The table lists the surface energy, minimum direct gap and electron affinity of 8 films that contain carbon, as calculated with PBEsol in GPAW.

| crystal | crystal structure | film | surface energy (J/m²) | minimum direct gap (eV) | electron affinity (eV) |
|---|---|---|---|---|---|
| Si2GeC(100) | Pmn2_1 | 6.7 Å | 1.25 | 0.76 | 4.55 |
| In2CS(11-20) | P3m1 | 7.6 Å | 0.84 | 0.57 | 4.47 |
| GeSn3C2(11-20) | P3m1 | 3.7 Å | 0.75 | 0.69 | 4.22 |
| VAlC2(11-20) | P6_3mc | 4.9 Å | 2.28 | 0.50 | 4.14 |
| CO2(0001) | P3_121 | 7.7 Å | −0.78 | 5.58 | 3.82 |
| Sc2CS(11-20) | P3m1 | 5.6 Å | 0.96 | 1.08 | 2.49 |
| Rb4PdPtC4(010) | C2/m | 8.0 Å | 0.37 | 0.78 | 1.83 |
| Rb2PdC2(11-20) | P-3m1 | 5.3 Å | 0.23 | 1.23 | 0.61 |

Crystals with a larger minimum direct gap tend to have a lower surface energy. Si2GeC(100) does not follow this tendency. Compared with In2CS(11-20), it has the larger minimum direct gap (0.76 eV against 0.57 eV), but the higher surface energy (1.25 J/m² against 0.84 J/m²). Among the crystals listed, the surface energy is highest for VAlC2(11-20) at 2.28 J/m² and lowest for CO2(0001) at −0.78 J/m².